Calculated band gap, elastic constant C44, shear modulus and Poisson's ratio for crystals of space group R3m that contain sulfur

For 8 crystals of space group R3m that contain sulfur, rev-vdW-DF2 calculations in CP2K yield the band gap, elastic constant C44, shear modulus and Poisson's ratio shown in the table.

```
crystal    band gap (eV)  C44 (GPa)  shear modulus (GPa)  Poisson's ratio
WSeS                 0.9      14.57                38.01           0.2266
GeS                  0.5      40.03                28.56           0.2319
Ge4Se3S              0.3      33.84                25.60           0.2388
Ge4SeS3              0.4      36.81                25.93           0.2440
Sb2Te2S              0.2      38.47                25.77           0.2530
ZnSnS2               1.0       7.77                14.73           0.2774
ZnCd3Se3S            0.6      14.00                16.12           0.3591
LiCSN                4.2       2.79                 4.80           0.3726
```

Crystals with a higher elastic constant C44 mostly have a smaller band gap. GeS and Ge4Se3S go the other way. GeS has the higher elastic constant C44, 40.03 GPa against 33.84 GPa, and still its band gap is larger, 0.5 eV against 0.3 eV. LiCSN has the largest band gap in the table, at 4.2 eV, and Sb2Te2S the smallest, at 0.2 eV.